We calculated the transverse speed of sound and shear modulus of 8 crystals that contain cadmium with PBE+D3(BJ). The runs were done in the unnamed plane-wave code. The table below collects the results.

```
crystal       structure  transverse speed of sound (km/s)  shear modulus (GPa)
Cd2AsCl             R3m                               1.2                    7
Cd2PCl              R3m                               1.3                    8
CdSe          NiAs type                               1.4                   14
CdSe           wurtzite                               1.5                   13
CdBiBrO2         P2_1/m                               1.6                   17
Cd2Bi2BrClO4         Pm                               1.6                   18
CdSe          rock salt                               2.1                   31
ZnCdSn2O6            R3                               2.5                   43
```

ZnCdSn2O6 has the highest transverse speed of sound in the table, at 2.5 km/s. Cd2AsCl has the lowest, at 1.2 km/s. A higher transverse speed of sound usually goes with a higher shear modulus in this set.

CdSe (wurtzite) and CdSe (NiAs type) form an exception. CdSe (wurtzite) leads in transverse speed of sound, with 1.5 km/s against 1.4 km/s. Its shear modulus is lower nonetheless, with 13 GPa against 14 GPa. For the 3 crystals that contain chlorine, the transverse speed of sound averages 1.4 km/s. For the others, it averages 1.8 km/s.